Calculated here with LDA in SIESTA: maximum gap near the Fermi level, change in volume per atom and distance to the site's neighbours of 7 point defects in crystals that contain silicon, one row per crystal.

| crystal | crystal structure | defect | max. gap near the Fermi level (eV) | change in volume (%) | mean distance to neighbours (Å) |
|---|---|---|---|---|---|
| SiGeN2O | P2_1 | 25% B | 3.71 | -3.43 | 1.54 |
| ZnSiN2 | R3m | 14.3% B | 1.51 | -3.19 | 1.44 |
| Si2SnC3 | P3m1 | N-doped, cell of 24 atoms | 0.59 | -0.91 | 2.04 |
| Si | diamond | 3.12% P | 0.48 | -0.86 | 2.33 |
| SiC | P6_3mc | 6.25% Ni | 0.76 | 0.25 | 1.93 |
| SiO2 | rutile | 12.5% N | 4.32 | 1.79 | 1.79 |
| Si3N4 | P6_3/m | 12.5% C | 2.24 | 2.75 | 1.83 |

There is a general tendency for a larger distance to the site's neighbours to come with a smaller maximum gap near the Fermi level. Not every pair follows the tendency. The distance to the site's neighbours of SiO2 with 12.5% N is larger than that of ZnSiN2 with 14.3% B (1.79 Å versus 1.44 Å), while its maximum gap near the Fermi level of 4.32 eV is larger than the 1.51 eV of ZnSiN2 with 14.3% B.